# Elastic constant C33 and formation energy computed for crystals that contain carbon

The table lists elastic constant C33 and formation energy for 6 crystals that contain carbon, calculated with PET-MAD-S 1.6 in UPET 0.3.1.

| crystal | structure | C33 (GPa) | formation energy (eV/atom) |
|---|---|---|---|
| Ti2VC3 | I4/mmm | 527.96 | -0.893 |
| YTaC2 | R-3m | 375.67 | -0.626 |
| LuYP4C4 | P4/m | 142.54 | 0.229 |
| Hf5C2N3 | I4/mmm | 511.63 | -1.654 |
| SiSn2C5 | P3m1 | 376.94 | 1.091 |
| ZrMoCN | P-3m1 | 503.04 | -0.575 |

The highest formation energy belongs to SiSn2C5, at 1.091 eV/atom. The lowest formation energy belongs to Hf5C2N3, at -1.654 eV/atom. On the whole, the elastic constant C33 is lower where the formation energy is higher. The trend does not hold for Ti2VC3 and Hf5C2N3. Ti2VC3 has the higher formation energy, -0.893 eV/atom against -1.654 eV/atom, but its elastic constant C33 is higher, 527.96 GPa against 511.63 GPa.